Cohesive energies calculated for crystals of three elements

For 14 crystals of three elements we have calculated the cohesive energies with RPA@HF, using VASP, and the results are collected in the following table. The geometry of each crystal comes from an earlier relaxation with HSE06+D3, which is a different method from the one used here. Unlike the other columns, the mean atomic mass is not calculated but follows from the formula alone.

| crystal | structure | mean atomic mass (u) | cohesive energy (eV/atom) |
|---|---|---|---|
| CuCN | P6mm | 29.9 | 4.5 |
| CSO | R3m | 20.0 | 4.5 |
| InBiSe3 | R3m | 112.1 | 2.6 |
| InBiTe3 | R3m | 141.3 | 2.3 |
| TeCO | R3m | 51.9 | 3.8 |
| InBiS3 | R3m | 84.0 | 2.9 |
| AgCN | P6mm | 44.6 | 4.2 |
| SiSeS | P2/m | 46.4 | 3.5 |
| SeCO | R3m | 35.7 | 4.1 |
| CuCN | R3m | 29.9 | 4.5 |
| AgCN | R3m | 44.6 | 4.2 |
| AuCN | R3m | 74.3 | 4.4 |
| AuCN | P6mm | 74.3 | 4.4 |
| PNF2 | Cmc2_1 | 20.7 | 4.0 |

On the whole, the cohesive energy is lower where the mean atomic mass is higher. This is a tendency, not a strict law. Exceptions exist, and AuCN (R3m) and PNF2 provide one. Although AuCN (R3m) has the higher mean atomic mass of the two, 74.3 u against 20.7 u, its cohesive energy of 4.4 eV/atom is higher than that of PNF2, 4.0 eV/atom. It is useful to split the table. The 3 crystals that contain indium average 2.6 eV/atom in cohesive energy, while the others average 4.2 eV/atom.